## Calculated transverse speed of sound, minimum optical phonon frequency and elastic constant C33 of crystals of space group R-3m

We report the transverse speed of sound, minimum optical phonon frequency and elastic constant C33 of 19 crystals of space group R-3m, calculated at the PET-MAD-S 1.6 level with UPET.

```
crystal,transverse speed of sound (km/s),min. optical phonon at Γ (cm⁻¹),C33 (GPa)
Si3Ge3N8,6.3,159.6,645.83
InAlN2,4.4,112.3,505.76
Zr2HfV2N5,4.1,85.7,393.60
Hf3Ti4N7,3.9,74.2,391.30
Zr2HfTi2N5,4.2,89.5,378.58
Hf5CN4,3.2,75.1,363.77
Hf2Nb3N5,3.2,78.3,337.39
Ti2N,3.7,234.5,334.40
Zr2Nb3N5,3.5,-80.0,310.29
Zn2Cu3,1.6,48.8,178.04
YHf2,2.1,72.7,135.34
ZnPbS2,1.8,-30.4,132.30
MgZnSe2,2.5,64.4,130.01
Zr2HfMoF12,2.8,46.9,92.58
NaYF4,3.1,113.3,72.63
CaGa2Sb2,2.3,59.3,61.35
Ba2AuClO2,1.5,39.5,56.09
GaInBi2,1.4,38.3,55.09
RbTe2Se6,1.0,-59.2,43.31
```

- Among these crystals, Si3Ge3N8 has the highest transverse speed of sound (6.3 km/s) and RbTe2Se6 the lowest (1.0 km/s).
- As a general tendency, the transverse speed of sound is higher in crystals whose elastic constant C33 is higher.
- Compare Zn2Cu3 and NaYF4: the elastic constant C33 is higher for Zn2Cu3 (178.04 GPa against 72.63 GPa), while the transverse speed of sound of Zn2Cu3 is lower (1.6 km/s against 3.1 km/s).

The phonon frequencies are listed below, with imaginary frequencies given as negative values. Any such value shows that the structure is not stable in this form.